Computed band gap, surface energy and electron affinity of films that contain indium

For 6 films that contain indium, the band gap, surface energy and electron affinity were computed at the PBEsol level with the unnamed code. The values are given in the table.

| crystal | crystal structure | film | band gap (eV) | surface energy (J/m²) | electron affinity (eV) |
|---|---|---|---|---|---|
| La2ScInO6(010) | P2_1/c | 5.7 Å | 2.980 | 1.132 | 2.01 |
| Ga4InP5(11-20) | R3m | 7.8 Å | 1.174 | 0.782 | 4.17 |
| Ga2In2AsN3(11-20) | R3m | 3.5 Å | 1.659 | 0.682 | 3.87 |
| In4AsP3(11-20) | R3m | 8.4 Å | 1.160 | 0.629 | 4.00 |
| AlInSbAs(11-20) | P3m1 | 4.3 Å | 1.653 | 0.468 | 3.72 |
| Li2InSbSe4(100) | I-4m2 | 5.6 Å | 0.588 | 0.181 | 4.28 |

Among these crystals, the band gap was largest for La2ScInO6(010), with 2.980 eV, and smallest for Li2InSbSe4(100), with 0.588 eV. Across the table, the band gap mostly decreased where the electron affinity increased. One deviation concerned Ga4InP5(11-20) and In4AsP3(11-20). Although Ga4InP5(11-20) had the larger electron affinity, with 4.17 eV against 4.00 eV, its band gap (1.174 eV) was larger than that of In4AsP3(11-20) (1.160 eV).